The table below lists the densities of states near the Fermi level of 7 crystals that contain titanium, as calculated with PBE in SIESTA 5.4.2. The geometries were not relaxed with the method used here but beforehand with PBEsol. Unlike the other columns, the mean atomic mass was not calculated but taken from the formula.

```
crystal,mean atomic mass (u),DOS within 0.2 eV of the Fermi level (states/eV per atom)
ScTiCo4 (F-43m),54.76,1.08
Ti3W (P4/mmm),81.86,1.74
TiC (rock salt),29.94,0.15
LaTi2SbO6 (Cm),45.24,0.13
TiNb2N3 (P-3m1),45.95,0.45
Ti2N (I4_1/amd),36.58,0.41
TiAl6W (P4/mmm),49.20,0.32
```

Crystals with a higher density of states near the Fermi level mostly have a higher mean atomic mass as well. Not every pair fits, however. For TiC and LaTi2SbO6 the density of states near the Fermi level is 0.15 states/eV per atom and 0.13 states/eV per atom, and the mean atomic mass is 29.94 u and 45.24 u, so the higher density of states near the Fermi level here goes with the lower mean atomic mass. The density of states near the Fermi level ranges from 0.13 states/eV per atom for LaTi2SbO6 to 1.74 states/eV per atom for Ti3W.